**Calculated density of states near the Fermi level, change in volume per atom and distance to the site's neighbours of point defects in crystals that contain vanadium**

For 11 point defects in crystals that contain vanadium I have computed the density of states near the Fermi level, change in volume per atom and distance to the site's neighbours with r2SCAN, using the unnamed plane-wave code. The results are collected in the table below.

```
crystal    crystal structure                      defect  DOS within 0.4 eV of the Fermi level (states/eV per atom)  change in volume (%)  mean distance to neighbours (Å)
Nb4VSe8             P6_3/mmc   P-doped, cell of 26 atoms                                                       0.35                -0.119                            2.430
V3Si                   Pm-3n  Nb-doped, cell of 32 atoms                                                       1.14                 1.248                            2.772
V5S4                    I4/m   N-doped, cell of 27 atoms                                                       0.60                -2.148                            2.150
VRuN                   I-4m2   O-doped, cell of 30 atoms                                                       0.73                 0.305                            2.135
V2N3                   P-3m1  Ni-doped, cell of 35 atoms                                                       0.43                 0.136                            2.116
VIr3                  I4/mmm  Au-doped, cell of 32 atoms                                                       0.72                 0.778                            2.763
TiVSiGe                 Pmm2  Ag-doped, cell of 32 atoms                                                       0.67                 0.823                            2.812
Ti2Ta2VC5               R-3m                    16.7% Pb                                                       0.33                 2.734                            2.336
VSn2                    Fddd                    12.5% Sb                                                       0.61                -0.221                            3.258
VIr                   P4/mmm  Mo-doped, cell of 32 atoms                                                       0.96                 0.619                            2.693
VPt3                  I4/mmm  Pd-doped, cell of 32 atoms                                                       0.84                -0.110                            2.750
```

I can see no clear relation between change in volume per atom and density of states near the Fermi level in this table. No crystal in the table exceeds Ti2Ta2VC5 with 16.7% Pb in change in volume per atom (2.734 %), and none falls below N-doped V5S4 (-2.148 %).